### Calculated maximum shift of a host atom and outward shift of the neighbours of point defects in crystals that contain silicon

The table lists the maximum shift of a host atom and outward shift of the neighbours of 13 point defects in crystals that contain silicon. All values were calculated with GFN1-xTB in tblite.

\begin{tabular}{lrrrr}
\hline
crystal & crystal structure & defect & max. shift of a host atom (Å) & mean outward shift of neighbours (Å) \\
\hline
SiGe4C & P3m1 & Si-on-Ge antisite (site 3 of 4), cell of 24 atoms & 0.04 & -0.03 \\
SiGe & Cm & Ge-on-Si antisite (next to 3 Ge and 1 Si), −2\% biaxial strain in the (11-20) plane, cell of 32 atoms & 0.04 & 0.04 \\
SiGe3 & C2/m & Si vacancy (next to 4 Ge), cell of 31 atoms & 0.15 & -0.07 \\
SiGe7 & P3m1 & Ge vacancy (site 5 of 7), cell of 31 atoms & 0.15 & -0.08 \\
Si3Ge & Cmcm & Ge vacancy, +2.4\% biaxial strain in the (010) plane, cell of 31 atoms & 0.61 & -0.42 \\
Si2GeSn & P-6m2 & Sn vacancy, cell of 31 atoms & 0.73 & -0.23 \\
Si5Ge2SnC4 & Cm & Si vacancy (site 1 of 5), cell of 23 atoms & 0.87 & 0.80 \\
Si6GeSn & Pm & Si vacancy (site 2 of 6), cell of 31 atoms & 0.90 & 0.25 \\
SiGe3Sn4 & P3m1 & Si vacancy, cell of 31 atoms & 1.56 & -0.44 \\
SiSn7 & P3m1 & Si vacancy, cell of 31 atoms & 1.61 & -0.44 \\
Si3Sn & P-4m2 & Si vacancy (next to 2 Si and 2 Sn), cell of 31 atoms & 1.84 & -0.48 \\
Si3Ge4Sn3 & R3m & Si vacancy (next to 1 Ge and 3 Si), cell of 29 atoms & 2.14 & -0.56 \\
Si3Ge5Sn2 & R3m & Sn vacancy (site 1 of 2), cell of 29 atoms & 2.69 & -0.76 \\
\hline
\end{tabular}

In the table, the outward shift of the neighbours ranges from -0.76 Å for the Sn vacancy in Si3Ge5Sn2 to 0.80 Å for the Si vacancy in Si5Ge2SnC4. So the Si vacancy in Si5Ge2SnC4 has the largest outward shift of the neighbours and the Sn vacancy in Si3Ge5Sn2 the smallest outward shift of the neighbours. There is a trend in the table. Crystals with a larger maximum shift of a host atom tend to have a smaller outward shift of the neighbours. The Si vacancy in Si6GeSn and the Ge vacancy in SiGe7 go against this trend. The maximum shift of a host atom of the Si vacancy in Si6GeSn is larger (0.90 Å against 0.15 Å). But its outward shift of the neighbours is larger (0.25 Å against -0.08 Å).